Using GPAW 26.7.0 at the LDA level, we calculated the minimum direct gaps of 13 crystals of space group I-42d. The results are tabulated below. The crystal structures were relaxed beforehand with r2SCAN. The mean atomic mass is derived from the formula alone and is included for reference.

```
crystal   minimum direct gap (eV)  mean atomic mass (u)
GePbH2O4                    3.955                    43
CuPN2                       2.131                    31
SnS2                        1.711                    61
SiTe2                       1.447                    94
LiInS2                      2.009                    46
BaGeH2O4                    4.293                    34
SiSe2                       2.480                    62
GaCuS2                      0.703                    49
MgHgTe2                     0.573                   120
CaGeH2O4                    4.303                    22
CdSiP2                      1.240                    51
GeS2                        2.525                    46
SrGeH2O4                    4.257                    28
```

Crystals with a larger minimum direct gap generally have a lower mean atomic mass, although the trend is not without exceptions. For SiSe2 and GaCuS2 the pattern is reversed: SiSe2 has the larger minimum direct gap (2.480 eV vs 0.703 eV) but the higher mean atomic mass (62 u vs 49 u). A second departure from the trend is found for GePbH2O4 and CuPN2. Although the minimum direct gap of GePbH2O4 is larger (3.955 eV compared with 2.131 eV), its mean atomic mass is higher, at 43 u against 31 u for CuPN2. The 4 crystals that contain hydrogen have a mean minimum direct gap of 4.202 eV, compared with 1.647 eV for the rest.